# Computed net spin moment per atom and band gap on the k-point mesh of crystals of space group C2/m that contain oxygen

For 9 crystals of space group C2/m that contain oxygen I calculated the net spin moment per atom and band gap on the k-point mesh with PBE+U, running the calculations in VASP 6.6.1. The results are in the table that follows. A gap below 0.1 eV counts as zero. The mean atomic mass is given by the formula and does not depend on the calculations.

\begin{tabular}{lrrr}
\hline
crystal & mean atomic mass (u) & net moment per atom (μB) & gap on the k-point mesh (eV) \\
\hline
NaV4O10 & 25.8 & 0.067 & 0.00 \\
V2Ni2Au2O11 & 46.4 & 0.119 & 0.00 \\
RbNa7Mn2O6 & 28.3 & 0.000 & 0.47 \\
Li3Mn5Ag4O12 & 38.3 & 0.167 & 0.81 \\
K4FeO3 & 32.5 & 0.500 & 0.97 \\
Mn3OF5 & 30.6 & 1.556 & 0.98 \\
Na3LiCr2O6 & 23.0 & 0.333 & 1.03 \\
RbVS2O8 & 27.4 & 0.000 & 1.97 \\
Zn2Cr3FeO8 & 33.6 & 0.143 & 2.38 \\
\hline
\end{tabular}

If I sort the crystals by net spin moment per atom, the band gaps on the k-point mesh show no clear pattern along the list.